Calculations with PBEsol in VASP 6.6.1 give the mean nearest-neighbour distance, formation energy and density of states near the Fermi level of the 17 crystals that contain germanium listed below. Mean atomic masses are given by the formula of each crystal and are not results of the calculations.

| crystal | structure | mean nearest-neighbour distance (Å) | formation energy (eV/atom) | mean atomic mass (u) | DOS within 0.2 eV of the Fermi level (states/eV per atom) |
|---|---|---|---|---|---|
| Cr3Ge | P6_3/mmc | 2.456 | 0.0149 | 57.2 | 0.9 |
| Si3GeC2 | I-4m2 | 1.989 | 0.1472 | 30.2 | 0.2 |
| CoPdGe2 | Pmn2_1 | 2.382 | -0.3564 | 77.7 | 0.4 |
| MnAg2GeTe4 | I-42m | 2.803 | 0.1686 | 106.7 | 0.4 |
| Zn3Au3GeSn | Pm | 2.636 | -0.0793 | 122.3 | 0.3 |
| TiNbGeC | R3m | 2.284 | -0.6836 | 56.4 | 0.6 |
| GeC | rock salt | 2.172 | 1.1501 | 42.3 | 0.4 |
| Sc2GaAuGe2 | Pmm2 | 2.625 | -0.6140 | 83.6 | 0.5 |
| La2AgPtGe2 | P-6m2 | 2.781 | -0.8569 | 121.0 | 0.6 |
| W2MoSi5Ge | Cm | 2.598 | -0.4196 | 75.2 | 0.1 |
| GePb4C | Cm | 2.372 | 0.6074 | 152.2 | 0.3 |
| NiPd2MoGe2 | P-4m2 | 2.481 | -0.1810 | 85.5 | 1.0 |
| PtRu3Si3Ge | Pm | 2.431 | -0.5857 | 81.9 | 0.5 |
| Fe4Co2SiGe | P-4m2 | 2.409 | -0.3153 | 55.2 | 0.4 |
| VGe2Sn | P-4m2 | 2.485 | 0.5603 | 78.7 | 0.7 |
| Ag5Ge2 | R-3m | 2.658 | 0.1273 | 97.8 | 0.3 |
| TaWSi2Ge2 | P4/mmm | 2.647 | -0.3098 | 94.4 | 0.2 |

MnAg2GeTe4 has the largest mean nearest-neighbour distance in the table, 2.803 Å, and Si3GeC2 has the smallest, at 1.989 Å. In general, the mean atomic mass is higher where the mean nearest-neighbour distance is larger, though not in every case. The tendency does not hold for Sc2GaAuGe2 and GePb4C. The mean nearest-neighbour distance of Sc2GaAuGe2 is larger (2.625 Å against 2.372 Å), but its mean atomic mass is lower (83.6 u against 152.2 u). Nearly the same mean nearest-neighbour distance does not mean the same mean atomic mass, as CoPdGe2 (2.382 Å, 77.7 u) and GePb4C (2.372 Å, 152.2 u) show.